The following table covers 9 crystals of space group P-3m1. It shows their calculated density and volume per atom, obtained with PBE in VASP 6.6.1. Keep in mind that the mean atomic mass is fixed by the formula. It is not an outcome of the calculations.

```
crystal    density (g/cm³)  volume per atom (Å³)  mean atomic mass (u)
Cs2Cl3                2.80                  44.1                 74.43
Ga2S5                 2.14                  33.3                 42.82
NbMo2Te6              6.93                  28.0                116.71
NbPdSe4               6.01                  23.7                 85.87
Ti3Sb2Se3             5.59                  23.2                 78.00
Mg3TeSe2              4.38                  22.7                 59.74
NaTi2Pt3             11.34                  17.2                117.33
TaSi                 10.16                  17.1                104.52
Al3NiPd2              7.07                  13.8                 58.75
```

For the volume per atom, the two ends of the range are Cs2Cl3 and Al3NiPd2. Cs2Cl3 sits at the top with 44.1 Å³, and Al3NiPd2 sits at the bottom with 13.8 Å³. The volume per atom and the density tend to move in opposite directions. A crystal with a larger volume per atom usually has a lower density. NbMo2Te6 and Mg3TeSe2 go against this tendency. NbMo2Te6 has the larger volume per atom of the two (28.0 Å³ and 22.7 Å³), but its density of 6.93 g/cm³ is higher than that of Mg3TeSe2, which is 4.38 g/cm³. At first sight it is odd that NbMo2Te6 is denser than Mg3TeSe2, since it has the larger volume per atom. The mean atomic mass explains it. It is 116.71 u for NbMo2Te6 and 59.74 u for Mg3TeSe2. Because density is mass over volume, this difference outweighs the larger volume. Likewise, compare NaTi2Pt3 with Al3NiPd2. The volume per atom is larger for NaTi2Pt3, at 17.2 Å³ rather than 13.8 Å³. The density does not follow this order. It is higher for NaTi2Pt3, 11.34 g/cm³ against 7.07 g/cm³. Compare NaTi2Pt3 with Al3NiPd2. The atoms of NaTi2Pt3 occupy more space, but they are heavier on average: 117.33 u against 58.75 u. Since density is the mean atomic mass over the volume per atom, NaTi2Pt3 ends up denser.